# Table of substitution energy and maximum gap near the Fermi level for cadmium-doped crystals that contain phosphorus

Each row gives one of 7 cadmium-doped crystals that contain phosphorus, with the substitution energy and maximum gap near the Fermi level calculated with PBE in Quantum ESPRESSO.

| crystal | crystal structure | defect | substitution energy (eV) | max. gap near the Fermi level (eV) |
|---|---|---|---|---|
| Al4GaP5 | R3m | Cd-doped, cell of 30 atoms | 2.0 | 1.370 |
| Al3GaAsP3 | Pmm2 | Cd-doped, cell of 32 atoms | 1.5 | 1.307 |
| GaP | R3m | Cd-doped, +1.6% biaxial strain in the (111) plane, cell of 32 atoms | 1.4 | 1.176 |
| Al2AsP | P-4m2 | Cd-doped, cell of 32 atoms | 1.8 | 1.126 |
| Ga2AsP | R3m | Cd-doped, cell of 28 atoms | 1.4 | 0.483 |
| Al2In3As3P2 | R3m | Cd-doped, cell of 30 atoms | 0.7 | 0.382 |
| GaInP2 | P3m1 | Cd-doped, cell of 36 atoms | 0.9 | 0.322 |

Of the crystals listed, Cd-doped Al4GaP5 has the highest substitution energy, at 2.0 eV, and Cd-doped Al2In3As3P2 the lowest, at 0.7 eV. A larger maximum gap near the Fermi level mostly goes with a higher substitution energy. Cd-doped Al3GaAsP3 runs against this: its maximum gap near the Fermi level is larger than that of Cd-doped Al2AsP (1.307 eV against 1.126 eV), yet its substitution energy is lower (1.5 eV against 1.8 eV).